Results for crystals that contain nickel: density and formation energy

The table below lists the density and formation energy of 13 crystals that contain nickel, calculated with PBE in the unnamed code.

| crystal | structure | density (g/cm³) | formation energy (eV/atom) |
|---|---|---|---|
| NiPt | P4/mmm | 15.703 | -0.10 |
| Cd4Ni3 | C2/m | 8.344 | 0.10 |
| NiPtIr3Si5 | P4mm | 12.154 | -0.27 |
| CrNiAs | P-62m | 7.627 | -0.20 |
| TiAlNi2 | Heusler | 6.223 | -0.63 |
| Ni4PtSi3 | R3 | 8.785 | -0.44 |
| TiNbAl2Ni4 | R-3m | 6.777 | -0.53 |
| Ni8Si7Ge | Pm | 6.180 | -0.47 |
| NiPbC | half-Heusler | 9.612 | 1.52 |
| Cd3Ni2AgPtSn3 | Pm | 9.266 | -0.13 |
| Mn3Ni3SbP2 | P-6 | 7.598 | -0.35 |
| Ni3PdSi4 | Pm | 6.324 | -0.49 |
| Fe5Ni3B4 | Pm | 7.691 | -0.26 |

As the density becomes higher, the formation energy mostly becomes higher too, with some exceptions. Compare NiPtIr3Si5 with Cd4Ni3: NiPtIr3Si5 has the higher density (12.154 g/cm³ against 8.344 g/cm³) but the lower formation energy (-0.27 eV/atom against 0.10 eV/atom).

Another pair that breaks the pattern is Ni4PtSi3 and CrNiAs. Although Ni4PtSi3 has the higher density, at 8.785 g/cm³ compared with 7.627 g/cm³, its formation energy of -0.44 eV/atom is lower than that of CrNiAs, which is -0.20 eV/atom. At the top of the range for formation energy is NiPbC, with 1.52 eV/atom. At the bottom is TiAlNi2, with -0.63 eV/atom.